The table below lists the bulk modulus and maximum zone-centre phonon frequency without LO shift of 8 crystals of space group P3m1, all calculated with GFN1-xTB in tblite.

```json
[
  {"crystal": "Si5Ge3SnC3", "bulk modulus (GPa)": 101.91, "max. phonon at Γ, no LO shift (cm⁻¹)": 761.77},
  {"crystal": "ZrSi3Ge3C", "bulk modulus (GPa)": 87.76, "max. phonon at Γ, no LO shift (cm⁻¹)": 847.20},
  {"crystal": "GaIn2P3", "bulk modulus (GPa)": 70.17, "max. phonon at Γ, no LO shift (cm⁻¹)": 356.43},
  {"crystal": "Al3AsP2", "bulk modulus (GPa)": 69.44, "max. phonon at Γ, no LO shift (cm⁻¹)": 414.01},
  {"crystal": "Al5GaAs3P3", "bulk modulus (GPa)": 67.37, "max. phonon at Γ, no LO shift (cm⁻¹)": 430.67},
  {"crystal": "Ga3AsP2", "bulk modulus (GPa)": 64.88, "max. phonon at Γ, no LO shift (cm⁻¹)": 327.82},
  {"crystal": "In3AsP2", "bulk modulus (GPa)": 62.29, "max. phonon at Γ, no LO shift (cm⁻¹)": 337.00},
  {"crystal": "ZrW3Se5S3", "bulk modulus (GPa)": 55.38, "max. phonon at Γ, no LO shift (cm⁻¹)": 399.87}
]
```

As a rule, though not without exceptions, the crystals whose bulk modulus is higher also have a higher maximum zone-centre phonon frequency without LO shift. Not every pair follows this pattern. Compare GaIn2P3 and Al5GaAs3P3: GaIn2P3 has the higher bulk modulus, 70.17 GPa to 67.37 GPa, and still its maximum zone-centre phonon frequency without LO shift, 356.43 cm⁻¹, is lower than the 430.67 cm⁻¹ of Al5GaAs3P3. Ga3AsP2 and ZrW3Se5S3 likewise do not follow this pattern. With 64.88 GPa, Ga3AsP2 has a higher bulk modulus than ZrW3Se5S3, which has 55.38 GPa, but the maximum zone-centre phonon frequency without LO shift of Ga3AsP2 (327.82 cm⁻¹) is lower than that of ZrW3Se5S3 (399.87 cm⁻¹). Compare Al3AsP2 69.44 GPa, Ga3AsP2 64.88 GPa, In3AsP2 62.29 GPa. These crystals differ in one element only, taken from successive periods of the same group, and each step down brings a fall in bulk modulus.